Crystals that contain cadmium compared by minimum direct gaps

The table collects calculated minimum direct gaps for 12 crystals that contain cadmium. The method was PBE, and the program FLEUR. The mean atomic mass follows from the formula of each crystal and is not among the calculated results.

```
crystal            structure  mean atomic mass (u)  minimum direct gap (eV)
CdPbTeS                  R3m                   120                    0.908
CdZnS2                   R3m                    60                    1.287
CaCdF4                  R-3m                    38                    4.598
ZnCdTe2                  R3m                   108                    0.623
MgCdTe2                 P3m1                    98                    1.245
Mg2CdO3                 Immm                    35                    2.367
RbCdF3      cubic perovskite                    51                    4.417
Mg2CdHgSe4              Pmm2                    85                    0.931
CdS              zinc blende                    72                    1.034
CdSnO3                  Pnma                    56                    0.670
Cd2HgS3                 P3m1                    87                    0.350
CaZnCdS3                P3m1                    52                    1.541
```

The largest minimum direct gap in the table belongs to CaCdF4, at 4.598 eV, and the smallest to Cd2HgS3, at 0.350 eV. By and large, the minimum direct gap falls as the mean atomic mass rises in this table, so that a higher mean atomic mass usually means a smaller minimum direct gap. Compare MgCdTe2 with CdSnO3. The mean atomic mass of MgCdTe2 is 98 u, that of CdSnO3 56 u, and yet the minimum direct gap of MgCdTe2 (1.245 eV) is larger than that of CdSnO3 (0.670 eV).